**Debye temperature, density and Poisson's ratio in crystals of space group Immm, calculated values**

PBEsol calculations in the unnamed code supply the Debye temperature, density and Poisson's ratio for the 9 crystals of space group Immm of this table.

```
crystal	elastic Debye temperature (K)	density (g/cm³)	Poisson's ratio
Mn3Fe6SiGe2	443	8.57	0.37
Al2InFe3Co6	498	8.17	0.30
Nb2CuSi2	537	7.08	0.27
Sn3Se2S	261	5.94	0.27
Y2Se3	246	4.88	0.26
Mg3Te2Se	314	4.71	0.23
Sc2Se3	312	4.62	0.22
Mg4ZnO5	794	4.27	0.22
Li9BiSb2	320	4.07	0.18
```

A higher Poisson's ratio mostly goes with a higher density.